We ran r2SCAN+rVV10 calculations in VASP for 15 single layers that contain oxygen. The table shows the resulting mean nearest-neighbour distance, band gap, ionisation energy and electron affinity.

| crystal | mean nearest-neighbour distance (Å) | band gap (eV) | ionisation energy (eV) | electron affinity (eV) |
|---|---|---|---|---|
| B2O3 | 1.3663 | 6.28 | 7.5 | 1.2 |
| HfSnO3 | 2.0881 | 3.95 | 5.9 | 1.9 |
| CdMoTeO6 | 1.8605 | 3.58 | 8.3 | 4.7 |
| SnO2 | 2.0897 | 3.44 | 8.8 | 5.4 |
| NbSn2BiO6 | 2.0650 | 3.04 | 5.8 | 2.8 |
| SnPbO2 | 2.2301 | 2.98 | 4.9 | 1.9 |
| Bi2BrClO2 | 2.5842 | 2.96 | 7.6 | 4.6 |
| GeO | 2.0594 | 2.73 | 6.0 | 3.2 |
| Hg2MoO4 | 1.9044 | 2.70 | 7.3 | 4.6 |
| PtO2 | 2.0349 | 2.03 | 7.3 | 5.3 |
| PdN2O6 | 1.3360 | 1.95 | 7.3 | 5.4 |
| CrClO | 2.0915 | 1.55 | 6.5 | 4.9 |
| Tl2O | 2.5281 | 1.17 | 5.1 | 3.9 |
| Cs2O | 2.8390 | 0.88 | 1.8 | 0.9 |
| K2O | 2.6208 | 0.65 | 1.7 | 1.1 |

A larger electron affinity tends to go with a higher ionisation energy. The trend fails for Tl2O and B2O3. Tl2O has the larger electron affinity of the two, 3.9 eV against 1.2 eV. Still, its ionisation energy is lower, at 5.1 eV against 7.5 eV. PdN2O6 and CdMoTeO6 break the trend too. The electron affinity is 5.4 eV for PdN2O6 and 4.7 eV for CdMoTeO6, so it is larger for PdN2O6. The ionisation energy is 7.3 eV for PdN2O6 and 8.3 eV for CdMoTeO6, so PdN2O6's ionisation energy is lower.